Point defects in crystals that contain tungsten and their computed maximum atomic spin moment and density of states near the Fermi level

For 8 point defects in crystals that contain tungsten, we calculated maximum atomic spin moment and density of states near the Fermi level with r2SCAN+rVV10 as implemented in VASP, and the results are collected below. The structures used here had already been relaxed with PBE+D3(BJ).

```
crystal	crystal structure	defect	max. spin moment of an atom (μB)	DOS within 0.4 eV of the Fermi level (states/eV per atom)
VW2MoS8	P3m1	12.5% Sb	0.94	0.217
TiWTe2S2	P-6m2	25% Cl	0.80	0.327
NbVW2S8	Pmm2	V-on-W antisite (site 2 of 2), cell of 24 atoms	1.19	0.283
VWSe2S2	P3m1	S-on-V antisite, cell of 24 atoms	0.52	0.248
VWS4	P-6m2	Bi-doped, cell of 24 atoms	1.12	0.233
VW3S8	P-6m2	11.1% Bi	0.98	0.194
VWTe2S2	P-6m2	Br-doped, cell of 24 atoms	1.25	0.337
NbWSe2S2	P-6m2	V-doped, cell of 24 atoms	1.37	0.228
```

For the density of states near the Fermi level, the extremes are Br-doped VWTe2S2 (0.337 states/eV per atom) and VW3S8 with 11.1% Bi (0.194 states/eV per atom). The density of states near the Fermi level and the maximum atomic spin moment appear to vary independently across this table.